Mean nearest-neighbour distance and minimum direct gap across crystals of space group R3m

The table below covers 15 crystals of space group R3m. The mean nearest-neighbour distance and minimum direct gap in it were calculated with optB88-vdW, using CP2K 2026.2.

```
crystal	mean nearest-neighbour distance (Å)	minimum direct gap (eV)
AlB4N5	1.577	4.4
AlBN2	1.652	4.2
Lu2O3	2.167	2.7
GaAlN2	1.916	2.5
PbIBr	3.168	2.4
Ga2O3	1.971	1.6
ZnPbS2	2.497	1.6
WSe2	2.557	1.5
MoSe2	2.565	1.4
SrPbSbI	3.232	1.4
BaSnPCl	2.965	1.2
HfSeS	2.616	1.1
Bi2TeO2	2.626	0.6
GeBi2Te4	3.082	0.4
NaGaTe2	3.025	0.3
```

Among these crystals, SrPbSbI has the largest mean nearest-neighbour distance, 3.232 Å, while AlB4N5 has the smallest, 1.577 Å. Now compare mean nearest-neighbour distance with minimum direct gap: crystals with a larger mean nearest-neighbour distance mostly have a smaller minimum direct gap. Against the trend, PbIBr has a larger mean nearest-neighbour distance than HfSeS, 3.168 Å against 2.616 Å, and a minimum direct gap that is larger, 2.4 eV against 1.1 eV.